## Crystals of four elements, calculated band gaps

The following band gaps values were obtained from VASP calculations with HSE06. The set comprised 15 crystals of four elements. The structures were not relaxed in these runs. They had been relaxed earlier with r2SCAN. No calculation was needed for the mean atomic mass, which followed from the formula.

| crystal | mean atomic mass (u) | band gap (eV) |
|---|---|---|
| MgHg3SeS3 (Pm) | 100 | 1.1 |
| LuScTi2O7 (C2/c) | 39 | 5.4 |
| Ti2SiGeO8 (I-4) | 27 | 4.2 |
| Ba2ScTaO6 (Fm-3m) | 60 | 4.6 |
| Sr2HfTiO6 (Fm-3m) | 50 | 4.1 |
| Sc3AlInN5 (R3m) | 35 | 2.0 |
| GaCd2AuO4 (Aem2) | 69 | 0.0 |
| Al2Ga6AsP7 (P3m1) | 48 | 2.1 |
| SrCaTi2O6 (R3) | 32 | 5.3 |
| GaCu2BS4 (I-42m) | 42 | 1.9 |
| TaNb3As2P2 (Cm) | 84 | 0.0 |
| GaInCdTe4 (P222) | 115 | 1.3 |
| MgZn2TeSe2 (P3m1) | 73 | 1.5 |
| BaCaTi2O6 (Amm2) | 37 | 3.5 |
| Mg4PbSe2S3 (I4mm) | 56 | 1.6 |

Of the entries, 5 contain titanium. Their mean band gap was 4.5 eV, against 1.6 eV for the others. Crystals with a larger band gap generally had a lower mean atomic mass. Against the tendency, Ba2ScTaO6 shows a larger band gap than Sc3AlInN5 (4.6 eV vs. 2.0 eV), while its mean atomic mass is higher (60 u vs. 35 u).